## Crystals that contain silicon: calculated lattice thermal conductivity at 300 K and elastic constant C33

In this example we consider 16 crystals that contain silicon. For each of them the lattice thermal conductivity at 300 K and elastic constant C33 were calculated at the PET-OMat-S level using UPET, and the results are collected in the following table.

| crystal | structure | lattice thermal conductivity at 300 K (W/(m K)) | C33 (GPa) |
|---|---|---|---|
| SiO2 | P3_121 | 6 | 96 |
| SiO2 | P3_221 | 6 | 97 |
| SiGe2Pb3 | P3m1 | 8 | 80 |
| MgSiO3 | R3c | 15 | 348 |
| TiSiO4 | I-4m2 | 18 | 287 |
| MgSiO3 | R-3 | 20 | 336 |
| SiGe | P-6m2 | 36 | 168 |
| Si7Sn | P-4m2 | 37 | 128 |
| Si7Ge | P-4m2 | 61 | 142 |
| Si3Ge | P3m1 | 65 | 182 |
| SiO2 | rutile | 66 | 688 |
| TiSiC2 | R3m | 86 | 348 |
| Si3N4 | P6_3/m | 153 | 507 |
| SiC3 | P-4m2 | 185 | 649 |
| SiC | P6_3mc | 322 | 531 |
| SiC | wurtzite | 400 | 542 |

For Si3Ge the lattice thermal conductivity at 300 K is 65 W/(m K) and for SiO2 (rutile) it is 66 W/(m K), almost the same value. The elastic constant C33, on the other hand, is 182 GPa for Si3Ge and 688 GPa for SiO2 (rutile). In most cases, a crystal whose lattice thermal conductivity at 300 K is higher also has an elastic constant C33 that is higher. The tendency does not hold for every pair. Compare Si7Ge and MgSiO3 (R3c): Si7Ge has the higher lattice thermal conductivity at 300 K (61 W/(m K) against 15 W/(m K)), while its elastic constant C33 is lower (142 GPa against 348 GPa). Averaged over the 4 crystals that contain carbon, the lattice thermal conductivity at 300 K comes to 248 W/(m K), compared with 41 W/(m K) for the others.